## Electron mean free path at 300 K, density, Drude plasma energy and longitudinal speed of sound across crystals that contain carbon

What we had here were 12 crystals that contain carbon, and for each of them we calculated the electron mean free path at 300 K, density, Drude plasma energy and longitudinal speed of sound with PBEsol, using the unnamed code.

```
crystal           electron mean free path at 300 K (nm)  density (g/cm³)  Drude plasma energy (eV)  longitudinal speed of sound (km/s)
Zr2HfCN2 (P3m1)                                     6.8              9.3                       7.1                               7.347
Hf2TaC2N (P-3m1)                                    7.3             13.8                       5.9                               6.351
TaSiC2 (R-3m)                                       7.0             10.0                       5.8                               7.335
ZrAlC2 (R-3m)                                       4.6              5.2                       5.6                               7.802
HfNb2C3 (P-3m1)                                     5.5              9.7                       5.4                               7.701
TaAlC2 (R-3m)                                       9.7              9.3                       5.0                               7.024
NbW2CN2 (P3m1)                                      6.3             13.4                       4.3                               7.083
V2GeC (R3m)                                         6.1              6.7                       4.3                               7.292
VWC (I-4m2)                                         2.9             11.8                       3.9                               6.094
Hf2C (CdI2 type)                                    6.8             12.7                       3.8                               4.294
HfMoCN (P3m1)                                       4.6             11.4                       3.5                               6.854
Ti3CdC (Pm-3m)                                      4.5              6.0                       3.2                               7.090
```

On the whole, density and longitudinal speed of sound pulled in opposite directions here. Where the density was higher, the longitudinal speed of sound was mostly lower. Take HfNb2C3 and Ti3CdC. HfNb2C3 had a higher density (9.7 g/cm³ vs. 6.0 g/cm³) but a higher longitudinal speed of sound (7.701 km/s vs. 7.090 km/s), which went against the trend. Looking down the density column, Hf2TaC2N came out on top with 13.8 g/cm³, while ZrAlC2 was at the other end with 5.2 g/cm³.